### Results for crystals of space group P4/mmm that contain oxygen, minimum optical phonon frequency, maximum zone-centre phonon frequency without LO shift and volume per atom

This log entry collects the minimum optical phonon frequency, maximum zone-centre phonon frequency without LO shift and volume per atom of 18 crystals of space group P4/mmm that contain oxygen, calculated at the rigid-ion Morse level in LAMMPS.

<table>
<tr><th>crystal</th><th>min. optical phonon at Γ (cm⁻¹)</th><th>max. phonon at Γ, no LO shift (cm⁻¹)</th><th>volume per atom (Å³)</th></tr>
<tr><td>BaCaTi2O6</td><td>102</td><td>758.89</td><td>12.11</td></tr>
<tr><td>BaSrO2</td><td>78</td><td>422.71</td><td>19.03</td></tr>
<tr><td>BaSr2Zr3O9</td><td>69</td><td>879.30</td><td>14.51</td></tr>
<tr><td>SrCaGe2O6</td><td>144</td><td>788.80</td><td>10.87</td></tr>
<tr><td>MgTiAl2O6</td><td>−247</td><td>871.70</td><td>9.81</td></tr>
<tr><td>Mg3ZnO4</td><td>146</td><td>668.19</td><td>9.41</td></tr>
<tr><td>Ba2GeSnO6</td><td>36</td><td>707.99</td><td>13.05</td></tr>
<tr><td>SrAl2SnO6</td><td>−140</td><td>848.82</td><td>10.36</td></tr>
<tr><td>BaZrAl2O6</td><td>−144</td><td>883.09</td><td>10.56</td></tr>
<tr><td>CaZrAl2O6</td><td>−133</td><td>893.16</td><td>9.82</td></tr>
<tr><td>Ba3Zr2SnO9</td><td>80</td><td>835.25</td><td>14.55</td></tr>
<tr><td>SrZrAl2O6</td><td>−140</td><td>884.62</td><td>10.17</td></tr>
<tr><td>LiZr2AlO6</td><td>−280</td><td>997.75</td><td>13.52</td></tr>
<tr><td>SrCaZrSnO6</td><td>−68</td><td>953.06</td><td>13.74</td></tr>
<tr><td>Ba2SrZr3O9</td><td>70</td><td>880.36</td><td>14.64</td></tr>
<tr><td>SrSc2ZrO6</td><td>−219</td><td>972.46</td><td>12.99</td></tr>
<tr><td>BaCaGe2O6</td><td>138</td><td>802.44</td><td>11.27</td></tr>
<tr><td>Ba3ZrSn2O9</td><td>82</td><td>863.41</td><td>14.31</td></tr>
</table>

No clear relation between minimum optical phonon frequency and volume per atom shows up in this table. Those that contain aluminium, 6 in number, average a volume per atom of 10.71 Å³. For the other crystals the mean is 13.37 Å³. Where the table lists a negative phonon frequency, read it as imaginary. Such a mode means that this form of the structure is not stable.